Crystals that contain oxygen compared by formation energy and band gap on the k-point mesh

The table lists the formation energy and band gap on the k-point mesh of 7 crystals that contain oxygen, calculated with PBE+U in VASP. A gap below 0.1 eV counts as zero. Some of these crystals exist only on paper, and calculations like these cannot show whether all of them can be made.

| crystal | structure | formation energy (eV/atom) | gap on the k-point mesh (eV) |
|---|---|---|---|
| Cd2Fe2O5 | Cc | −1.51 | 1.4 |
| MnHgSbO4 | P4_322 | −1.41 | 0.0 |
| V2In3O9 | P2_1 | −2.10 | 1.6 |
| Ho2V2O7 | Fd-3m | −3.25 | 1.1 |
| Ba2CoSO6 | C2 | −2.16 | 2.0 |
| K2CrPd3O6 | R-3m | −1.50 | 0.0 |
| Ni2HgO4 | spinel | −0.85 | 0.0 |

The lowest formation energy belongs to Ho2V2O7 (−3.25 eV/atom), the highest formation energy to Ni2HgO4 (−0.85 eV/atom). When we move to crystals whose band gap on the k-point mesh is larger, the formation energy mostly becomes lower. The tendency does not hold for V2In3O9 and Ho2V2O7. Although V2In3O9 has a larger band gap on the k-point mesh (1.6 eV against 1.1 eV), its formation energy is higher than that of Ho2V2O7 (−2.10 eV/atom against −3.25 eV/atom).